Calculated with MACE-MPA-0 in MACE 0.3.16, the formation energy and elastic constant C12 of 11 crystals of space group P-4m2 are collected in the table below.

| crystal | formation energy (eV/atom) | C12 (GPa) |
|---|---|---|
| ZrHfO4 | -3.5863 | 234 |
| Nb2Co3Pt3 | -0.3784 | 210 |
| FeCo3Cu3W | 0.1552 | 153 |
| FeCo2Ni4Pd | 0.0039 | 149 |
| Y2AlInN4 | -0.9979 | 125 |
| RbVCuN2 | -0.2638 | 66 |
| In2Ni2SnSb | -0.1522 | 64 |
| Ga2PN | -0.2338 | 39 |
| La4MnFe3Si4 | -0.5761 | 32 |
| In3AgSb2Se2 | -0.2674 | 24 |
| GaInSb2 | -0.1328 | 18 |

Formation energy and elastic constant C12 do not appear to be related in any clear way here.